## Calculated lattice parameter a and density of crystals of space group Fm-3m that contain iodine

Below are 7 crystals of space group Fm-3m that contain iodine. Their lattice parameter a and density come from r2SCAN calculations run in VASP. The mean atomic mass is read off the formula, so it does not depend on the calculations.

| crystal | a (Å) | density (g/cm³) | mean atomic mass (u) |
|---|---|---|---|
| LaI3 | 8.2368 | 6.18 | 130 |
| Li8ICl7 | 10.4622 | 2.50 | 27 |
| K2CuSbI6 | 11.6733 | 4.28 | 102 |
| Li8I7Cl | 11.8159 | 3.94 | 61 |
| K3MoI6 | 12.1918 | 3.57 | 97 |
| Cs2LiLaI6 | 12.2296 | 4.26 | 117 |
| RbK2BiI6 | 12.9645 | 3.46 | 113 |

- The density is highest for LaI3 (6.18 g/cm³) and lowest for Li8ICl7 (2.50 g/cm³).
- Sorting by mean atomic mass roughly sorts by density as well, in the same direction.
- One case against the tendency: RbK2BiI6 has a mean atomic mass of 113 u and Li8I7Cl one of 61 u, but the density of RbK2BiI6 (3.46 g/cm³) is lower than that of Li8I7Cl (3.94 g/cm³).
- Why is RbK2BiI6 less dense than Li8I7Cl when its atoms are heavier? Its volume per atom is 54.48 Å³, compared with 25.78 Å³ for Li8I7Cl. Since density is mean atomic mass over volume per atom, this difference in volume decides the matter.